## Table of effective hole mass and formation energy for crystals that contain selenium

The following values of effective hole mass and formation energy for 9 crystals that contain selenium are calculated, not measured. The calculations used rev-vdW-DF2 as implemented in VASP.

```
crystal,structure,hole mass (mₑ),formation energy (eV/atom)
Sb2Se3,Pnma,0.438,-0.2663
Ge4Se3S,Pmc2_1,0.370,-0.2824
Al3PSeS2,Cm,0.932,-0.6664
MoTeSe,Imm2,1.424,-0.4595
MoTeSe,P-6m2,0.983,-0.4415
Ge8Te3Se4S,Pm,0.318,-0.1815
WSe2,P6_3/mmc,0.899,-0.5509
Ge4TeSe2S,Cm,0.409,-0.2187
Mo2Te3Se,P-6m2,1.473,-0.3418
```

As a rule, though not always, a larger effective hole mass comes with a lower formation energy. Compare Mo2Te3Se and Al3PSeS2: the effective hole mass is larger for Mo2Te3Se (1.473 mₑ as opposed to 0.932 mₑ), yet the formation energy of Mo2Te3Se is higher, at -0.3418 eV/atom against -0.6664 eV/atom. The 3 crystals that contain molybdenum have a mean effective hole mass of 1.293 mₑ. For the remainder the mean is 0.561 mₑ.